Table of distance to the site's neighbours, change in volume per atom and substitution energy for point defects in crystals that contain selenium

Each of the 16 point defects in crystals that contain selenium in the table has its distance to the site's neighbours, change in volume per atom and substitution energy listed, as calculated with PBE+D3(BJ) in VASP.

| crystal | crystal structure | defect | mean distance to neighbours (Å) | change in volume (%) | substitution energy (eV) |
|---|---|---|---|---|---|
| Bi2Sb2Te5Se | Cm | As-doped, cell of 30 atoms | 2.9833 | −1.48 | 0.608 |
| Sn2Te2SeS | P3m1 | Bi-doped, cell of 24 atoms | 2.9718 | 2.48 | 0.054 |
| ScSbTe2Se | R3m | I-doped, cell of 35 atoms | 2.9552 | 0.42 | −0.363 |
| Bi3Se4 | R-3m | Sb-doped, cell of 28 atoms | 2.9154 | −0.60 | 0.317 |
| Hf2TeSe2S | P3m1 | Br-doped, +1.2% biaxial strain in the (0001) plane, cell of 24 atoms | 2.8062 | 0.95 | 0.425 |
| WMo3Te2Se6 | P3m1 | I-doped, cell of 36 atoms | 2.7531 | −0.05 | 0.784 |
| TaWMo2Se8 | Pmm2 | Sb-doped, cell of 24 atoms | 2.7526 | 0.05 | 1.884 |
| W2Mo2Se5S3 | P3m1 | In-doped, cell of 36 atoms | 2.7176 | 2.19 | 4.238 |
| W4Se5S3 | P3m1 | Br-doped, cell of 36 atoms | 2.6336 | 0.66 | 1.850 |
| TiSeS | P-6m2 | Br-doped, cell of 24 atoms | 2.6314 | 0.46 | −0.798 |
| Al4Se3S | P3m1 | Cd-doped, +3% biaxial strain in the (0001) plane, cell of 32 atoms | 2.6247 | −1.00 | 1.270 |
| Hf2TiSe3S3 | P3m1 | Cl-doped, cell of 36 atoms | 2.5874 | 0.06 | −0.901 |
| TaSe2 | P6_3/mmc | As-doped, cell of 36 atoms | 2.5831 | −0.45 | 0.988 |
| NbWSe4 | P-6m2 | Cl-doped, cell of 24 atoms | 2.5514 | −0.34 | −1.052 |
| InSe | P-6m2 | Si-doped, cell of 32 atoms | 2.4383 | −0.98 | 1.497 |
| Mo4Te3Se5 | P3m1 | S-doped, cell of 36 atoms | 2.4053 | −0.52 | −0.436 |

The substitution energies do not follow the distances to the site's neighbours in any recognisable pattern. The distance to the site's neighbours hardly differs between Br-doped W4Se5S3 and Br-doped TiSeS, at 2.6336 Å and 2.6314 Å, while the substitution energy is 1.850 eV for Br-doped W4Se5S3 and −0.798 eV for Br-doped TiSeS. We treat the defects as neutral, with energies for atoms exchanged with the pure elements.